**Crystals of three elements: Debye temperature, elastic constant C11 and formation energy**

For 13 crystals of three elements, Debye temperature, elastic constant C11 and formation energy were computed with UPET 0.3.1 at the PET-OMAD-S level and are collected below.

```
crystal,structure,elastic Debye temperature (K),C11 (GPa),formation energy (eV/atom)
InBSb2,R3m,219,71.87,0.412
TaGaC2,P6_3mc,372,279.35,0.320
In4SbP3,R3m,232,91.35,-0.134
Mo2AsN,P-6m2,519,380.45,-0.306
Li2CuGe,F-43m,405,89.04,-0.337
GaInSe3,P6_3/mmc,194,81.64,-0.364
HgCdSe2,P3m1,153,69.40,-0.379
Al2GaAs3,P3m1,343,122.44,-0.389
PdSbS,P2_13,279,157.47,-0.456
Mg5ZnTe6,P31m,183,53.50,-0.750
NbAlIr2,P4/mmm,387,405.56,-0.758
Al2TeS2,I4_1md,286,74.25,-0.854
Sc6AlN7,R-3m,888,413.52,-1.970
```

Among all entries, Sc6AlN7 has the highest elastic constant C11 at 413.52 GPa, while Mg5ZnTe6 has the lowest at 53.50 GPa. Where the elastic constant C11 is higher, the Debye temperature is usually higher too. An exception is PdSbS, whose elastic constant C11 of 157.47 GPa exceeds that of Li2CuGe (89.04 GPa), yet whose Debye temperature (279 K) is lower than that of Li2CuGe (405 K). Among the 3 crystals that contain indium, the mean elastic constant C11 is 81.62 GPa. For all others it is 204.50 GPa. Nearly the same elastic constant C11 (405.56 GPa, 413.52 GPa) does not imply similar Debye temperature, as NbAlIr2 (387 K) and Sc6AlN7 (888 K) show.